For 9 crystals of 5 elements, band gap, effective hole mass and formation energy were calculated with PBE using GPAW. The results are listed below. The mean atomic mass column is derived from the formula and was not calculated.

\begin{tabular}{lrrrrr}
\hline
crystal & structure & band gap (eV) & mean atomic mass (u) & hole mass (mₑ) & formation energy (eV/atom) \\
\hline
AlGaIn4As2P4 & C222 & 0.5 & 69.14 & 0.1 & -0.313 \\
Ga4Tl4Te6SeS & Amm2 & 0.5 & 123.32 & 0.5 & -0.413 \\
Y3ZnTlAs3P & R3m & 1.0 & 88.02 & 0.8 & -0.790 \\
NaLiNbPS6 & R3 & 0.7 & 34.62 & 1.3 & -0.648 \\
Ba2Zr2TiPbO9 & P3m1 & 2.6 & 57.08 & 1.5 & -2.938 \\
YScAl8In2N12 & Cm & 2.5 & 31.14 & 1.5 & -1.118 \\
BaZr2TiPb2O9 & P3m1 & 2.6 & 61.74 & 1.7 & -2.667 \\
Cs2LiSbIBr5 & Cm & 0.7 & 92.09 & 1.7 & -1.330 \\
ZrSi2GeN4O2 & P1 & 3.2 & 30.80 & 3.0 & -1.347 \\
\hline
\end{tabular}

Crystals with a higher formation energy mostly have a smaller effective hole mass. Cs2LiSbIBr5 and Ba2Zr2TiPbO9 run against this tendency. Cs2LiSbIBr5 has the higher formation energy, −1.330 eV/atom against −2.938 eV/atom, yet its effective hole mass is larger: 1.7 mₑ against 1.5 mₑ. Effective hole mass is largest for ZrSi2GeN4O2 (3.0 mₑ) and smallest for AlGaIn4As2P4 (0.1 mₑ).